The minimum direct gap, electron affinity and ionisation energy of 10 films with (001) faces are given below. These values come from calculations with HSE06 in VASP. The crystal structures were relaxed beforehand with r2SCAN.

| crystal | crystal structure | film | minimum direct gap (eV) | electron affinity (eV) | ionisation energy (eV) |
|---|---|---|---|---|---|
| MgH2(001) | rutile | 4.5 Å | 4.3 | 1.6 | 5.7 |
| SnSe(001) | rock salt | 15.0 Å | 0.4 | 3.7 | 4.1 |
| RuS2(001) | Pa-3 | 11.2 Å | 2.1 | 3.8 | 5.7 |
| YWN3(001) | C2/c | 8.7 Å | 2.6 | 3.6 | 6.2 |
| NaIO4(001) | I4_1/a | 5.9 Å | 4.4 | 5.2 | 9.6 |
| KTcO4(001) | I4_1/a | 12.6 Å | 4.8 | 4.0 | 8.7 |
| PbSe(001) | rock salt | 15.6 Å | 1.2 | 3.6 | 4.8 |
| Cu2S(001) | P4_32_12 | 7.8 Å | 2.4 | 3.3 | 5.4 |
| PbO2(001) | rutile | 6.8 Å | 1.3 | 6.7 | 8.0 |
| ScNbO4(001) | P2/c | 5.1 Å | 4.3 | 3.5 | 7.8 |

Next we compare the ionisation energy with the minimum direct gap. Crystals with a higher ionisation energy mostly have a larger minimum direct gap as well. An exception to the trend: PbO2(001) has a higher ionisation energy than MgH2(001) (8.0 eV against 5.7 eV), but a smaller minimum direct gap (1.3 eV against 4.3 eV). The minimum direct gap ranges from 0.4 eV for SnSe(001) to 4.8 eV for KTcO4(001). So KTcO4(001) has the largest value, and SnSe(001) has the smallest.